### Selected crystals of three elements and their calculated formation energy, Debye temperature and elastic constant C44

For 10 crystals of three elements, the formation energy, Debye temperature and elastic constant C44 given here were obtained from calculations with PET-OMat-S, performed in UPET 0.3.1.

| crystal | formation energy (eV/atom) | elastic Debye temperature (K) | C44 (GPa) |
|---|---|---|---|
| NaLi6Sc (R-3m) | 0.14 | 239 | 5.0 |
| FeNiSb (half-Heusler) | 0.02 | 248 | 30.3 |
| FeCoNi2 (P4mm) | -0.02 | 432 | 97.7 |
| Al9Ni2Pt (P4/mmm) | -0.31 | 341 | 21.8 |
| Al5NiPt (R3m) | -0.33 | 313 | 33.8 |
| SrRhGe3 (I4mm) | -0.58 | 249 | 32.3 |
| Mg5Co9P7 (P-6) | -0.58 | 493 | 72.3 |
| Al3Ni2Ru (P4/mmm) | -0.67 | 527 | 106.0 |
| HfNiSi (half-Heusler) | -0.81 | 421 | 90.3 |
| Al3Rh2Ru (P4/mmm) | -0.97 | 518 | 107.7 |

The highest Debye temperature in the table belongs to Al3Ni2Ru, with 527 K. The lowest Debye temperature is that of NaLi6Sc, with 239 K. As a rule, though with some deviations, the crystals whose elastic constant C44 is higher are also those whose Debye temperature is higher. SrRhGe3 and Al9Ni2Pt do not follow the tendency. The elastic constant C44 is 32.3 GPa for SrRhGe3 and 21.8 GPa for Al9Ni2Pt, so higher for SrRhGe3, while the Debye temperature of SrRhGe3 (249 K) is lower than that of Al9Ni2Pt (341 K).